## Films with (010) faces: surface energy and work function

Values of surface energy and work function were computed with PBEsol in VASP 6.6.1 for 10 films with (010) faces. They are listed below.

| crystal | crystal structure | film | surface energy (J/m²) | work function (eV) |
|---|---|---|---|---|
| CdPdO3(010) | Cc | 21.3 Å | 0.5 | 6.217 |
| MgAl4(010) | P-1 | 14.1 Å | 1.0 | 4.025 |
| CrSb2(010) | Pnnm | 10.1 Å | 1.0 | 4.612 |
| Ti2SO(010) | Imm2 | 12.2 Å | 1.1 | 3.635 |
| Zr2Hf3N5(010) | Immm | 9.0 Å | 1.7 | 2.198 |
| Ta2NbC3(010) | Immm | 8.9 Å | 1.8 | 3.611 |
| TiTaSi4(010) | Amm2 | 7.1 Å | 2.0 | 4.705 |
| Co2Pd4Si3(010) | Amm2 | 15.5 Å | 2.2 | 4.867 |
| VW2Si6(010) | Immm | 7.8 Å | 2.7 | 4.401 |
| VNi2(010) | Immm | 5.3 Å | 3.3 | 4.570 |

The highest surface energy in the table is that of VNi2(010), 3.3 J/m², and the lowest is that of CdPdO3(010), 0.5 J/m². A clear trend of the work function with the surface energy is not found for these crystals. For the 3 crystals that contain silicon, the mean surface energy is 2.3 J/m². The rest have a mean of 1.5 J/m².